**Results for crystals of space group R-3m that contain arsenic: elastic constant C11, elastic constant C13, lattice parameter c and Grüneisen parameter**

The table below lists the elastic constant C11, elastic constant C13, lattice parameter c and Grüneisen parameter of 8 crystals of space group R-3m that contain arsenic, calculated with PBEsol in VASP 6.6.1.

| crystal | C11 (GPa) | C13 (GPa) | c (Å) | Grüneisen parameter at 300 K |
|---|---|---|---|---|
| K4CdAs2 | 28.7 | 7.50 | 27.6388 | 1.2 |
| K4ZnAs2 | 30.1 | 7.24 | 26.7165 | 1.2 |
| K3Cu3As2 | 47.4 | 19.35 | 20.4132 | 1.5 |
| Ba2AsCl | 57.0 | 19.79 | 22.2589 | 1.6 |
| Ca2AsI | 69.4 | 19.22 | 22.0502 | 1.5 |
| SrSn2As2 | 99.1 | 29.56 | 26.3927 | 1.2 |
| GaInAs2 | 106.5 | 68.82 | 18.9563 | 2.2 |
| Al2AsP | 161.3 | 70.83 | 18.1341 | 1.8 |

Of the crystals listed, 3 contain potassium. Their mean Grüneisen parameter is 1.3, while the others have a mean of 1.7. As a rule, though not without exceptions, a larger Grüneisen parameter goes together with a smaller lattice parameter c in this table. An exception is Ba2AsCl: its Grüneisen parameter (1.6) is larger than that of K3Cu3As2 (1.5), yet its lattice parameter c (22.2589 Å) is larger than that of K3Cu3As2 (20.4132 Å).